## Computed maximum shift of a host atom and outward shift of the neighbours for a set of point defects in crystals that contain barium

For 17 point defects in crystals that contain barium, the maximum shift of a host atom and outward shift of the neighbours were calculated with PBEsol, using VASP. The results are gathered in the table below.

```
crystal	crystal structure	defect	max. shift of a host atom (Å)	mean outward shift of neighbours (Å)
Ba3Si4	P4_2/mnm	Si vacancy (8-fold site), cell of 27 atoms	0.200	-0.2
BaPd2	cubic Laves	Ba vacancy, cell of 23 atoms	0.419	-0.1
Ba2HfTiO6	Fm-3m	Ti-on-Hf antisite, cell of 40 atoms	0.134	-0.1
BaPd2AsP	P4/mmm	Pd-on-P antisite, cell of 30 atoms	0.368	0.0
BaIn4	I4/mmm	Ba vacancy, cell of 24 atoms	0.218	0.0
BaFe2As2	I4/mmm	Ba vacancy, cell of 24 atoms	0.133	0.0
BaAl9Fe2	P6/mmm	Al vacancy (10-fold site), cell of 23 atoms	0.079	0.0
BaTiO3	Amm2	Ba vacancy, −2.4% biaxial strain in the (001) plane, cell of 29 atoms	0.093	0.0
Ba2TiTaO6	P4/mmm	Ba vacancy, cell of 29 atoms	0.157	0.0
Ba2TiPbO6	Fm-3m	Ba vacancy, cell of 29 atoms	0.111	0.1
Ba2ZrTaO6	Fm-3m	Ba vacancy, cell of 39 atoms	0.075	0.1
K3BaSe2Cl	P4/mmm	Cl vacancy, cell of 27 atoms	0.100	0.1
Ba2SrHf3O9	Cmmm	Ba vacancy, cell of 29 atoms	0.197	0.1
Ba3ZrTi2O9	Cmm2	O vacancy (next to 1 Ti and 1 Zr), cell of 29 atoms	0.137	0.1
Ba3HfPb2O9	P4/mmm	O vacancy (site 4 of 4), cell of 29 atoms	0.606	0.1
Ba3NaN	P6_3/mmc	N vacancy, cell of 29 atoms	0.215	0.2
BaCaW2O8	I-4	Ca-on-W antisite (site 2 of 2), cell of 24 atoms	1.007	0.5
```

The maximum shift of a host atom ranges from 0.075 Å for the Ba vacancy in Ba2ZrTaO6 to 1.007 Å for the Ca-on-W antisite in BaCaW2O8. If we compare the outward shift of the neighbours with the maximum shift of a host atom, no clear pattern appears in this set of crystals.